Computed elastic constant C11, elastic constant C12 and density for a set of crystals that contain platinum

Calculations with PBEsol in the unnamed code yielded the elastic constant C11, elastic constant C12 and density of 10 crystals that contain platinum, which are listed below.

\begin{tabular}{lrrr}
\hline
crystal & C11 (GPa) & C12 (GPa) & density (g/cm³) \\
\hline
CuPt7 (Fm-3m) & 365.0 & 230.33 & 20.291 \\
CoPt3 (Cu3Au type) & 367.4 & 215.55 & 19.041 \\
CuPt8 (I4/mmm) & 401.9 & 192.20 & 20.433 \\
Ti3Co4Pt (R-3m) & 345.8 & 185.36 & 9.605 \\
Ta8Pt (I4/mmm) & 326.6 & 174.17 & 17.545 \\
ZnAgPt2 (P4/mmm) & 251.4 & 172.58 & 15.661 \\
CuPtMo6 (Pm-3) & 507.6 & 156.47 & 11.699 \\
Al3NiPtIr (P4mm) & 287.5 & 151.29 & 11.090 \\
Ti2CrPt (Heusler) & 355.9 & 130.76 & 10.052 \\
Zr3Al3Cu2Pt (P-62m) & 227.3 & 83.64 & 7.511 \\
\hline
\end{tabular}

Among the crystals considered, CuPt8 has the highest density (20.433 g/cm³) and Zr3Al3Cu2Pt the lowest (7.511 g/cm³). For most of the crystals, a higher density goes together with a higher elastic constant C12. An exception is CuPtMo6: its density (11.699 g/cm³) is higher than that of Ti3Co4Pt (9.605 g/cm³), yet its elastic constant C12 (156.47 GPa) is lower than that of Ti3Co4Pt (185.36 GPa).